Gap between filled and empty levels and defect formation energy calculated for point defects in crystals that contain magnesium

The following table reports calculated gap between filled and empty levels and defect formation energy for 9 point defects in crystals that contain magnesium, obtained with PBEsol in Quantum ESPRESSO 7.5.

| crystal | crystal structure | defect | gap between filled and empty levels (eV) | defect formation energy (eV) |
|---|---|---|---|---|
| Mg2GeSnO6 | R3 | Mg vacancy (site 1 of 2), cell of 39 atoms | 0.1 | 8.95 |
| Mg5CdO6 | C2/m | Mg vacancy (site 2 of 3), cell of 23 atoms | 0.0 | 7.73 |
| Mg2SiSnN4 | I-4 | Mg vacancy (site 1 of 2), cell of 31 atoms | 0.0 | 6.60 |
| MgZnCdO3 | P3m1 | Cd vacancy, cell of 23 atoms | 0.0 | 3.63 |
| CaMg2Bi2 | P-3m1 | Bi-on-Mg antisite, cell of 30 atoms | 0.0 | 1.94 |
| MgGa2GeN4 | Pmm2 | Mg-on-Ge antisite, cell of 32 atoms | 0.0 | 1.82 |
| MgZn2S3 | P3m1 | S interstitial, cell of 25 atoms | 2.0 | 1.71 |
| MgGeN2 | P3m1 | N vacancy (next to 1 Ge and 3 Mg), cell of 35 atoms | 0.0 | 1.63 |
| MgVCrO4 | Imma | Cr-on-V antisite, cell of 28 atoms | 0.0 | 0.90 |

The defect formation energy does not follow the gap between filled and empty levels in any clear way across the table. Values of the defect formation energy span the interval between 0.90 eV, found for the Cr-on-V antisite in MgVCrO4, and 8.95 eV, found for the Mg vacancy in Mg2GeSnO6. The defects were treated as neutral, and their energies are referenced to atoms exchanged with the pure elements.